Table of minimum optical phonon frequency and band gap, crystals that contain magnesium

Here are minimum optical phonon frequency and band gap of 11 crystals that contain magnesium. Every number comes from an r2SCAN calculation in GPAW 26.7.0.

```
crystal               min. optical phonon at Γ (cm⁻¹)  band gap (eV)
MgZn (Fd-3m)                                      107            0.0
MgZnPI (P3m1)                                      56            1.3
MgIn2S4 (spinel)                                   53            2.2
MgIr2Si (Heusler)                                 157            0.0
Mg3Bi2 (P-3m1)                                     58            0.3
Mg2Ni (antifluorite)                              214            0.0
Mg2Pd (antifluorite)                              194            0.0
KMgBi (P4/nmm)                                     58            1.0
MgTe (wurtzite)                                    41            3.2
MgAlIr2 (Heusler)                                 154            0.0
Mg3Sb2 (P-3m1)                                     78            0.6
```

Minimum optical phonon frequency ranges from 41 cm⁻¹ for MgTe to 214 cm⁻¹ for Mg2Ni. Minimum optical phonon frequency and band gap run against each other here: a higher minimum optical phonon frequency mostly comes with a smaller band gap. Compare Mg3Sb2 with Mg3Bi2: minimum optical phonon frequency 78 cm⁻¹ against 58 cm⁻¹, so Mg3Sb2 has the higher minimum optical phonon frequency. Its band gap, 0.6 eV, is still larger than the 0.3 eV of Mg3Bi2.